I computed the maximum gap near the Fermi level and defect formation energy of 19 oxygen vacancies at the r2SCAN level with VASP, and the table below summarizes the values.

| crystal | crystal structure | defect | max. gap near the Fermi level (eV) | defect formation energy (eV) |
|---|---|---|---|---|
| Sr2HfSnO6 | C2/m | O vacancy (3-fold site), cell of 29 atoms | 3.447 | 5.25 |
| In2O3 | Pbcn | O vacancy (site 1 of 2), cell of 39 atoms | 1.248 | 4.29 |
| GaInCu2O4 | Pmma | O vacancy (next to 1 Cu, 2 Ga and 1 In), cell of 31 atoms | 1.236 | 4.05 |
| Rh2O3 | R-3c | O vacancy, cell of 39 atoms | 0.461 | 1.73 |
| LiO | P6_3/mmc | O vacancy, cell of 31 atoms | 2.923 | -2.23 |
| NbVO5 | Cm | O vacancy (next to 1 Nb and 2 V), cell of 27 atoms | 1.621 | 2.32 |
| Mg2ZnCdO4 | Pmm2 | O vacancy (site 1 of 4), cell of 31 atoms | 1.994 | 5.10 |
| LaYNb2O8 | C2 | O vacancy (site 1 of 4), cell of 23 atoms | 2.790 | 6.16 |
| SiO2 | rutile | O vacancy, cell of 23 atoms | 4.243 | 2.60 |
| Ca2VO3 | C2/m | O vacancy (next to 3 Ca and 3 V), cell of 47 atoms | 1.441 | 6.43 |
| ZrSiO4 | I4_1/a | O vacancy, cell of 23 atoms | 2.522 | 6.22 |
| Ge4PbO9 | C2 | O vacancy (site 5 of 5), cell of 27 atoms | 2.907 | 3.89 |
| Ba2ZrSnO6 | P4/mmm | O vacancy (next to 2 Sn), cell of 29 atoms | 1.966 | 4.99 |
| Mg2Zn5O7 | R3m | O vacancy (site 6 of 7), cell of 41 atoms | 1.200 | 4.76 |
| Ba2CuO2F | R-3m | O vacancy, cell of 41 atoms | 1.417 | 5.17 |
| MgCo2O4 | spinel | O vacancy, cell of 27 atoms | 1.415 | 4.49 |
| ZrHfTiGeO8 | I-4 | O vacancy (next to 1 Ge), cell of 23 atoms | 2.325 | 4.28 |
| KLi4NbO5 | P-1 | O vacancy (site 3 of 5), cell of 43 atoms | 3.002 | 6.95 |
| ScGaSiGeO7 | P1 | O vacancy (site 5 of 7), cell of 32 atoms | 3.965 | 3.97 |

The maximum gaps near the Fermi level show no clear dependence on the defect formation energies in this table. Averaged over the 3 crystals that contain silicon, the maximum gap near the Fermi level is 3.577 eV. For the remaining crystals, the mean is 1.962 eV. The O vacancy in Sr2HfSnO6 and the O vacancy in Ba2CuO2F have nearly the same defect formation energy (5.25 eV and 5.17 eV), but clearly different maximum gaps near the Fermi level (3.447 eV and 1.417 eV). All defects considered here are neutral. I give their energies for atoms exchanged with the pure elements.